# Density of states near the Fermi level, net spin moment per atom and work function across films that contain iron

For each of 7 films that contain iron, the table shows the density of states near the Fermi level, net spin moment per atom and work function. These are calculated values (LDA, CP2K). The crystal structures were relaxed beforehand with PBE.

| crystal | crystal structure | film | DOS within 0.2 eV of the Fermi level (states/eV per atom) | net moment per atom (μB) | work function (eV) |
|---|---|---|---|---|---|
| Fe2TeSe(11-20) | P-6m2 | 4.0 Å | 1.6 | 1.743 | 5.1 |
| FeCu4(10-11) | R-3m | 6.6 Å | 0.5 | 0.569 | 4.8 |
| Fe2SiGe(100) | P2_1 | 4.6 Å | 0.7 | 1.006 | 4.6 |
| Fe3Si(110) | Fm-3m | 4.0 Å | 1.1 | 1.820 | 4.6 |
| Fe3Ge(111) | Cu3Au type | 10.5 Å | 0.7 | 1.732 | 4.5 |
| AlFe(110) | CsCl type | 4.1 Å | 0.9 | 1.136 | 4.5 |
| Mn2FeSn(100) | Ama2 | 8.6 Å | 1.0 | 2.255 | 4.4 |

Mn2FeSn(100) has the largest net spin moment per atom in the table, at 2.255 μB. FeCu4(10-11) has the smallest net spin moment per atom, at 0.569 μB. Ordering the crystals by rising density of states near the Fermi level puts them roughly in order of rising net spin moment per atom too. The tendency does not hold for Fe2TeSe(11-20) and Mn2FeSn(100). With 1.6 states/eV per atom, Fe2TeSe(11-20) has a higher density of states near the Fermi level than Mn2FeSn(100) (1.0 states/eV per atom), while its net spin moment per atom, 1.743 μB, is smaller than that of Mn2FeSn(100) (2.255 μB).